For 9 crystals of three elements, the effective electron mass, minimum direct gap and volume per atom were calculated with PBE, using GPAW. The results are given in the following table.

```
crystal,structure,electron mass (mₑ),minimum direct gap (eV),volume per atom (Å³)
SiSn3O8,R-3,0.16,1.09,10.378
SiPbB12,P4/mmm,0.30,0.40,10.412
ZrGeO4,I4_1/a,0.79,3.85,10.738
ScGaO3,P6_3/mmc,0.36,2.66,11.514
BaTiO3,P4mm,0.65,2.36,13.446
NaCu7O4,C2/m,1.47,0.78,14.223
GePb2O6,C222,0.34,0.76,22.690
MgZnSe2,R3m,0.13,1.56,25.213
Cs3IBr2,P-6m2,0.39,3.72,53.623
```

Among these crystals the volume per atom is largest for Cs3IBr2 (53.623 Å³) and smallest for SiSn3O8 (10.378 Å³). The volume per atom does not follow the minimum direct gap in any evident way here. A mean volume per atom of 13.832 Å³ is found for the 6 crystals that contain oxygen, and one of 29.749 Å³ for the others.